Crystals of space group Pm and their calculated effective electron mass and density

This table gathers calculated values of the effective electron mass and density for 16 crystals of space group Pm. All of them come from LDA calculations run in CP2K.

```
crystal        electron mass (mₑ)  density (g/cm³)
Mo4Te7S                      0.61              7.6
CdSnH2O4                     0.24              6.4
AlGa4In3N8                   0.12              6.3
Zn5HgSe6                     0.06              6.1
Zn3CdTe2Se2                  0.07              5.8
Zn2CdHgSeS3                  0.06              5.8
AlGa2InSb4                   0.02              5.4
CdSiH2O4                     0.35              5.4
Si2GeSn2CN8                  0.45              5.1
Ga8Se7S                      0.12              5.1
MgScGaSnN4                   0.24              5.0
Sc2GaAsN4                    0.47              4.7
Al2In2SbAsP2                 0.09              4.5
Al3GaSb2As2                  0.08              4.5
Al2GaBN4                     0.38              4.3
MgZn2Al2Si3N8                0.42              4.1
```

Looking at the effective electron mass column, Mo4Te7S stands at the top with 0.61 mₑ, whereas AlGa2InSb4, at 0.02 mₑ, has the smallest effective electron mass of the table. The values for density and effective electron mass appear unrelated in this table. A mean effective electron mass of 0.06 mₑ is found for the 3 crystals that contain antimony, and one of 0.28 mₑ for the remaining crystals.